## Results for point defects in crystals that contain lead: gap between filled and empty levels and maximum atomic spin moment

The table lists the gap between filled and empty levels and maximum atomic spin moment of 7 point defects in crystals that contain lead. All values were calculated with PBE in SIESTA 5.4.2. Before these calculations, all structures were relaxed with PBEsol.

```
crystal     crystal structure                                                            defect  gap between filled and empty levels (eV)  max. spin moment of an atom (μB)
Li4PbSe2I2             P4/mmm                                                            25% Sb                                      0.30                             0.471
Al2PbS4                  Cccm                                  H interstitial, cell of 29 atoms                                      0.17                             0.267
Zr3PbO4F6               Fm-3m                                      Zr vacancy, cell of 27 atoms                                      0.07                             0.830
MoPbO4                 I4_1/a                                       O vacancy, cell of 23 atoms                                      0.04                             1.352
ZrTiPb2O6                P4mm                       middle pair of Cl dopants, cell of 30 atoms                                      0.00                             0.720
SnPbB2O6                  R-3                                       B vacancy, cell of 39 atoms                                      0.00                             0.198
PbClF                    Pmmn  O-doped, −2% biaxial strain in the (100) plane, cell of 24 atoms                                      0.00                             0.351
```

Sorting the crystals by gap between filled and empty levels does not put them in any clear order of maximum atomic spin moment.